### Mean nearest-neighbour distance and density of states near the Fermi level of sheets that contain molybdenum

For 10 sheets that contain molybdenum, the table reports the mean nearest-neighbour distance and density of states near the Fermi level. These are calculated values: VASP 6.6.1 was used with PBEsol throughout.

| crystal | mean nearest-neighbour distance (Å) | DOS within 0.2 eV of the Fermi level (states/eV per atom) |
|---|---|---|
| VMoSe4 | 2.47 | 0.638 |
| MoSnSe4 | 2.55 | 0.561 |
| MoTeO6 | 1.82 | 0.158 |
| TiMo2S6 | 2.38 | 0.230 |
| VMoTe4 | 2.66 | 0.669 |
| Ta2MoS6 | 2.42 | 0.591 |
| VMoS4 | 2.34 | 0.529 |
| TaMoTe2S2 | 2.52 | 0.634 |
| VMoSeS3 | 2.36 | 0.599 |
| IrMoS4 | 2.39 | 0.374 |

Looking at the density of states near the Fermi level and the mean nearest-neighbour distance side by side, the two tend to rise together. Not every pair follows the trend. VMoSe4, whose density of states near the Fermi level is higher than that of MoSnSe4 (0.638 states/eV per atom versus 0.561 states/eV per atom), has a mean nearest-neighbour distance of 2.47 Å, which is smaller than the 2.55 Å found for MoSnSe4. Likewise, VMoS4 has a higher density of states near the Fermi level than TiMo2S6 (0.529 states/eV per atom and 0.230 states/eV per atom), yet the mean nearest-neighbour distance of VMoS4 (2.34 Å) is smaller than the mean nearest-neighbour distance of TiMo2S6 (2.38 Å). The highest density of states near the Fermi level in the table belongs to VMoTe4, at 0.669 states/eV per atom. The lowest belongs to MoTeO6, at 0.158 states/eV per atom.